### Maximum atomic spin moment and maximum gap near the Fermi level of point defects in crystals that contain oxygen

Below are 13 point defects in crystals that contain oxygen. For each, maximum atomic spin moment and maximum gap near the Fermi level were computed with LDA+U in SIESTA 5.4.2. The structures were relaxed beforehand with PBEsol.

```
crystal    crystal structure                                                              defect  max. spin moment of an atom (μB)  max. gap near the Fermi level (eV)
MnFeC2O6                 R-3                                           B-doped, cell of 40 atoms                               4.7                                0.81
Ba2ZrTiO6              Fm-3m                                           V-doped, cell of 40 atoms                               0.9                                1.14
Na2Mn3O7                 P-1                                           N-doped, cell of 24 atoms                               3.0                                1.39
BaTiO3                  Pmm2  N-doped, +0.8% biaxial strain in the (100) plane, cell of 40 atoms                               0.7                                1.40
TiMnO3                   R3c                                          Ni-doped, cell of 40 atoms                               4.5                                1.58
YCuO2                   R-3m                                          Pb-doped, cell of 28 atoms                               0.4                                1.74
NaMgVO4                 Cmcm                                  V-on-Mg antisite, cell of 28 atoms                               2.4                                2.07
ScAlO3                   R3m                                          Ti-doped, cell of 35 atoms                               0.9                                2.11
BaSrTiO4                I4mm                                        Ba vacancy, cell of 34 atoms                               0.2                                2.35
ScBiO3                   R3c                                          Ti-doped, cell of 30 atoms                               0.8                                2.47
Hf2TiO6                 C222                                                              25% Ag                               0.2                                2.48
Li2TiGeO5             P4/nmm                                          Bi-doped, cell of 36 atoms                               0.2                                2.65
SrTiO3                I4/mcm                                                            16.7% Br                               0.5                                2.87
```

Sort the rows by maximum atomic spin moment, and the maximum gap near the Fermi level mostly falls. Ni-doped TiMnO3 breaks the tendency. With 4.5 μB, its maximum atomic spin moment is larger than the 0.9 μB of V-doped Ba2ZrTiO6. Its maximum gap near the Fermi level of 1.58 eV is larger than the 1.14 eV of V-doped Ba2ZrTiO6. Averaged over the 3 crystals that contain manganese, the maximum atomic spin moment is 4.1 μB. Over all other crystals it is 0.7 μB.